The table lists change in volume per atom and distance to the site's neighbours for 8 point defects in crystals that contain silicon, calculated with LDA in CP2K.

```
crystal    crystal structure                                             defect  change in volume (%)  mean distance to neighbours (Å)
SiGe2Sn                P-4m2                                            12.5% B                  −2.6                             2.12
Si5Ge7                  P3m1                                              20% P                   0.0                             2.36
Si4Ge5Sn3               P3m1                                           16.7% Al                  −1.5                             2.47
Si3Ge5                    Cm                                           8.33% Sb                   2.2                             2.58
SiGe6Sn5                P3m1                                           16.7% As                   1.3                             2.48
SiGe                wurtzite                                           12.5% Ga                   0.8                             2.39
Si3Sn5                    Cm                                              10% C                  −8.8                             2.26
Si3Ge4Sn                Amm2  6.25% Sb, +2.4% biaxial strain in the (001) plane                   0.3                             2.64
```

Of all entries, Si3Ge4Sn with 6.25% Sb has the largest distance to the site's neighbours, 2.64 Å, and SiGe2Sn with 12.5% B the smallest, 2.12 Å. In general, where the change in volume per atom is larger, the distance to the site's neighbours is larger too. SiGe6Sn5 with 16.7% As and Si3Ge4Sn with 6.25% Sb deviate from this tendency. SiGe6Sn5 with 16.7% As has the larger change in volume per atom of the two (1.3 % against 0.3 %), yet its distance to the site's neighbours is smaller than that of Si3Ge4Sn with 6.25% Sb (2.48 Å against 2.64 Å).